### Surface energy and electron affinity of films with (0001) faces

For 12 films with (0001) faces, the table gives the surface energy and electron affinity as calculated with LDA in VASP.

```
crystal,crystal structure,film,surface energy (J/m²),electron affinity (eV)
Ge3N4(0001),P6_3/m,7.7 Å,2.39,5.4
Al2O3(0001),R-3c,12.9 Å,2.08,1.9
GeO2(0001),P3_221,5.6 Å,1.98,6.2
ScInO3(0001),R-3,18.9 Å,1.45,3.5
GaInO3(0001),R-3,18.6 Å,1.40,4.6
Gd2O3(0001),P-3m1,17.3 Å,1.04,3.3
La2O3(0001),P-3m1,5.9 Å,0.92,1.9
CdSnO3(0001),R-3,4.9 Å,0.74,4.4
GeS2(0001),P3_221,9.2 Å,0.67,5.4
Te(0001),P3_121,11.9 Å,0.39,5.2
LiNbO3(0001),R-3,4.6 Å,0.39,2.8
In2S3(0001),R-3c,8.7 Å,0.19,5.3
```

We find no clear connection between the electron affinity and the surface energy of these crystals. The surface energy ranges from 0.19 J/m² for In2S3(0001) to 2.39 J/m² for Ge3N4(0001). The mean surface energy is 1.68 J/m² among the 3 crystals that contain germanium and 0.96 J/m² among the others.